Table of minimum direct gaps for crystals that contain oxygen

For 10 crystals that contain oxygen, AM05 calculations in SIESTA yield the minimum direct gaps shown in the table. Before these runs, PBEsol relaxes each crystal structure. The mean atomic mass does not come from the calculations. It follows directly from the formula.

| crystal | minimum direct gap (eV) | mean atomic mass (u) |
|---|---|---|
| SrSn2PbO6 (I-42m) | 1.8 | 63 |
| Zr2Hf2SnO10 (R-3m) | 3.1 | 55 |
| SrTi2PbO6 (I-42m) | 2.0 | 49 |
| LiTaO3 (R-3c) | 3.3 | 47 |
| InAgGe2O6 (R-3) | 1.1 | 46 |
| ZrHfTi2O8 (Pm) | 3.4 | 41 |
| SnSiO4 (P2) | 2.7 | 35 |
| Mg2GeO4 (spinel) | 3.2 | 26 |
| Si2GeO6 (C2) | 4.9 | 25 |
| SiO2 (P4_32_12) | 5.8 | 20 |

The mean atomic mass and the minimum direct gap mostly move in opposite directions across the table. The trend fails for Zr2Hf2SnO10 against InAgGe2O6: Zr2Hf2SnO10 leads in mean atomic mass (55 u against 46 u), but its minimum direct gap is larger (3.1 eV against 1.1 eV). We see a further exception in LiTaO3 versus SnSiO4. The mean atomic mass of LiTaO3 is higher (47 u against 35 u for SnSiO4), and still the minimum direct gap of LiTaO3 is larger, at 3.3 eV against 2.7 eV.